**Computed shear modulus, minimum optical phonon frequency and Debye temperature of crystals that contain silicon**

For 20 crystals that contain silicon, shear modulus, minimum optical phonon frequency and Debye temperature were computed with MACE-MPA-0+D3(BJ), using MACE 0.3.16, and are collected below.

```
crystal             shear modulus (GPa)  min. optical phonon at Γ (cm⁻¹)  elastic Debye temperature (K)
SiGe5N8 (R-3m)                    171.5                              163                         812.21
KYSi2O6 (I-42m)                   161.0                               32                         889.60
HfSiGe2O8 (Cmmm)                  139.5                               98                         700.78
Si2GeSnO8 (Pmmm)                  137.1                              110                         781.55
SiGe2PbO8 (Cmmm)                  114.0                               97                         620.55
Mg4SiGeO8 (F-43m)                 105.7                              197                         799.55
ZnGa6SiN8 (Pm)                     99.8                              100                         613.65
NiRuSi2 (P2_1)                     96.4                              130                         521.58
La2ZnSiO6 (P4/mmm)                 93.3                             −132                         545.21
Si2CO6 (C2)                        69.5                              136                         736.38
LuYSi2O7 (C2)                      63.5                              100                         502.72
Zr2HfSiO8 (C222)                   48.4                               68                         423.40
ZnIn6SiN8 (Pm)                     47.8                               61                         373.87
Sc2SiSnO7 (Cm)                     46.9                               70                         482.62
Sc2HfSiO7 (Cm)                     42.9                               87                         428.21
Hf3Si3N8 (Pm)                      33.3                               54                         320.39
CuSiAsS (R3m)                      31.8                               78                         337.74
Cu2HgSiSe4 (I-4)                   18.3                               41                         204.46
Zr3Si3N8 (P-6)                     16.1                             −251                         279.08
SnSiO4 (C222_1)                    13.5                               67                         246.91
```

Set side by side, shear modulus and Debye temperature mostly move in the same direction, a higher shear modulus going with a higher Debye temperature. An exception is HfSiGe2O8 against Mg4SiGeO8. Its shear modulus is higher (139.5 GPa against 105.7 GPa), yet its Debye temperature is lower (700.78 K against 799.55 K). The 5 crystals that contain germanium have a mean Debye temperature of 742.93 K, against 460.39 K for the rest. Negative entries in the phonon table stand for imaginary frequencies, so the structure is not stable in this form.